### Calculated volume per atom, longitudinal speed of sound, transverse speed of sound and shear modulus of crystals that contain aluminium

The data cover 12 crystals that contain aluminium. Their volume per atom, longitudinal speed of sound, transverse speed of sound and shear modulus were computed in MACE at the MACE-MPA-0 level.

```
crystal,volume per atom (Å³),longitudinal speed of sound (km/s),transverse speed of sound (km/s),shear modulus (GPa)
Al2Ga2Bi2S9 (Pbam),23.6,3.76,2.3,22
AlGa4SbAs4 (Cm),24.7,4.54,2.5,30
Sc2AlIn2N5 (C2/m),11.6,7.40,4.2,108
ScAlGa2In4O12 (P1),12.6,4.36,2.2,27
Ba6AlGaO10 (I-42m),17.9,4.03,1.9,19
BaAl2PbO6 (P4/mmm),11.8,5.33,2.7,50
TiAlNiRh (P4mm),13.5,5.90,2.8,55
Al2Ga2Sb3P (Amm2),27.3,4.49,2.5,27
AlGaInSb3 (P3m1),31.8,3.88,2.1,22
Al5Cu (P2/m),15.5,5.72,2.5,23
Al2CuAg (Pmm2),15.1,4.83,2.4,35
AlIn5As6 (Cm),28.5,4.08,2.1,22
```

The transverse speed of sound mostly rises with the shear modulus. Crystals with a higher shear modulus usually show a higher transverse speed of sound. Al2CuAg and Al2Ga2Sb3P form an exception. The shear modulus of Al2CuAg is 35 GPa, against 27 GPa for Al2Ga2Sb3P. The transverse speed of sound of Al2CuAg is 2.4 km/s, which is lower than the 2.5 km/s of Al2Ga2Sb3P.